### Band gaps for crystals of space group Cm

The table holds calculated band gaps. It covers 9 crystals of space group Cm. The method is LDA (VWN), and the program is FLEUR MaX-R8.1. Before these calculations, all structures had been relaxed with PBE. The mean atomic mass is not a result of the calculations. It follows from the formula.

| crystal | band gap (eV) | mean atomic mass (u) |
|---|---|---|
| AlGa5N6 | 2.0 | 38 |
| InAlN2 | 1.1 | 42 |
| Sc3GaInN5 | 1.0 | 39 |
| AlGaIn2N4 | 0.7 | 48 |
| GaInN2 | 0.3 | 53 |
| InAlSb2 | 0.0 | 96 |
| Nb2MoSi4Ge2 | 0.0 | 60 |
| TaNbAs3P | 0.0 | 88 |
| Al3Co2Ag2 | 0.0 | 59 |

The 5 crystals that contain nitrogen have a mean band gap of 1.0 eV. The others have a mean of 0.0 eV. A larger band gap tends to go with a lower mean atomic mass. InAlN2 and Sc3GaInN5 are one exception to this. The band gap of InAlN2 is larger (1.1 eV against 1.0 eV). Its mean atomic mass is higher (42 u against 39 u).